Calculated electron affinity, minimum direct gap and ionisation energy of films that contain tellurium

The table below lists the electron affinity, minimum direct gap and ionisation energy of 14 films that contain tellurium, and every value in it was calculated with PBE0@PBE in GPAW 26.7.0. For these calculations we started from crystal structures that had been relaxed with r2SCAN.

| crystal | crystal structure | film | electron affinity (eV) | minimum direct gap (eV) | ionisation energy (eV) |
|---|---|---|---|---|---|
| Ge6TeSe5(010) | Cm | 17.8 Å | 3.803 | 1.58 | 5.38 |
| ZrGeTe4(110) | Cmc2_1 | 11.6 Å | 3.725 | 1.73 | 5.35 |
| PbTe(110) | rock salt | 13.7 Å | 3.465 | 1.95 | 5.38 |
| Cd2HgTe2S(010) | Imm2 | 8.9 Å | 3.744 | 2.30 | 6.05 |
| ZnCd2Te2Se(010) | Imm2 | 8.8 Å | 3.508 | 2.58 | 6.08 |
| Mg5Te3Se2(100) | C2/m | 13.7 Å | 3.411 | 2.64 | 6.05 |
| CdTe(10-10) | wurtzite | 7.9 Å | 3.367 | 2.77 | 6.14 |
| Cs2TeI6(111) | Fm-3m | 13.4 Å | 3.759 | 2.87 | 6.54 |
| SrTe(110) | rock salt | 11.9 Å | 2.000 | 2.92 | 4.92 |
| Cd2TeSe(100) | Pmn2_1 | 8.9 Å | 3.520 | 2.94 | 6.46 |
| Mg3Zn2CdTe6(10-10) | P31m | 20.1 Å | 3.188 | 3.15 | 6.34 |
| ZnCdTe2(100) | Pmn2_1 | 9.0 Å | 3.014 | 3.23 | 6.24 |
| MgTe(11-20) | wurtzite | 9.1 Å | 2.608 | 4.16 | 6.77 |
| Cs2TeCl6(111) | Fm-3m | 18.1 Å | 2.703 | 4.27 | 6.91 |

The minimum direct gap and the ionisation energy generally go up together here: where the minimum direct gap is larger, the ionisation energy is usually higher too. An exception can be found in SrTe(110) and Cd2HgTe2S(010). With 2.92 eV, SrTe(110) has a larger minimum direct gap than Cd2HgTe2S(010) with 2.30 eV, yet its ionisation energy (4.92 eV) is lower than the ionisation energy of Cd2HgTe2S(010) (6.05 eV).